Below are 7 chlorine-doped crystals with their change in volume per atom, distance to the site's neighbours and substitution energy, each calculated in CP2K 2026.2 using PBE.

```
crystal	crystal structure	defect	change in volume (%)	mean distance to neighbours (Å)	substitution energy (eV)
La2O3	P-3m1	Cl-doped, cell of 30 atoms	3.90	2.78	4.58
Sr2ZrTiO6	I4/m	Cl-doped, cell of 40 atoms	3.17	2.44	3.70
PbS	I4/mmm	Cl-doped, −0.5% biaxial strain in the (001) plane, cell of 32 atoms	0.43	3.12	-0.20
RbSn2AsBr2	P-6m2	Cl-doped, cell of 24 atoms	-0.90	3.31	-0.27
Pb3SeS2	I4/mmm	Cl-doped, cell of 30 atoms	1.17	3.21	-0.29
SnPbSeS	Pmm2	Cl-doped, cell of 32 atoms	0.42	3.14	-0.31
PbSbS2Br	C2/m	Cl-doped, cell of 30 atoms	2.38	3.03	-0.39
```

Across the table, changes in volume per atom and distances to the site's neighbours mostly move in opposite directions. Compare Cl-doped La2O3 with Cl-doped Sr2ZrTiO6: the change in volume per atom of Cl-doped La2O3 is larger at 3.90 % (against 3.17 %), but its distance to the site's neighbours of 2.78 Å is larger than the 2.44 Å of Cl-doped Sr2ZrTiO6. The change in volume per atom is largest for Cl-doped La2O3, at 3.90 %, and smallest for Cl-doped RbSn2AsBr2, at -0.90 %. The energies describe neutral defects, with atoms exchanged against the pure elements.